10 crystals that contain carbon. Columns: minimum optical phonon frequency, longitudinal speed of sound and density. Values calculated with SevenNet-l3i5, run in SevenNet 0.13.0.

| crystal | min. optical phonon at Γ (cm⁻¹) | longitudinal speed of sound (km/s) | density (g/cm³) |
|---|---|---|---|
| Sn9C (I-4) | 33.91 | 3.15 | 5.8 |
| MgZrInC (P-6m2) | 33.98 | 4.28 | 5.4 |
| TiTa2V5C4 (P3m1) | 42.25 | 6.10 | 8.2 |
| Eu2Sc2As2C (P-6m2) | 45.62 | 4.13 | 5.5 |
| Ti3V3Al2C4 (P3m1) | 53.55 | 7.55 | 4.6 |
| Ti5AlSiC3 (R3m) | 74.23 | 8.06 | 4.3 |
| Ga4CO4 (Cmc2_1) | 88.43 | 5.93 | 4.6 |
| TaNb2CO2 (Cm) | 121.82 | 5.66 | 10.3 |
| Ti2Cr2C3 (C2/m) | 186.25 | 7.49 | 5.3 |
| Ti3C2N (I4/mmm) | 198.62 | 9.71 | 5.0 |

Ti3C2N has the highest longitudinal speed of sound in the table, 9.71 km/s. Sn9C has the lowest, 3.15 km/s. Crystals with a higher longitudinal speed of sound mostly have a higher minimum optical phonon frequency as well. Ti3V3Al2C4 vs TaNb2CO2: the longitudinal speed of sound of Ti3V3Al2C4 is higher (7.55 km/s vs 5.66 km/s), its minimum optical phonon frequency lower (53.55 cm⁻¹ vs 121.82 cm⁻¹). Contrary to the trend. Crystals that contain titanium: 5, mean longitudinal speed of sound 7.78 km/s. All others: mean 4.63 km/s. Pair Ti3V3Al2C4/Ti2Cr2C3. Longitudinal speed of sound: 7.55 km/s/7.49 km/s, nearly equal. Minimum optical phonon frequency: 53.55 cm⁻¹/186.25 cm⁻¹, clearly apart. Caveat: some of these crystals exist only on paper, and calculations of this kind do not show which of them can be made.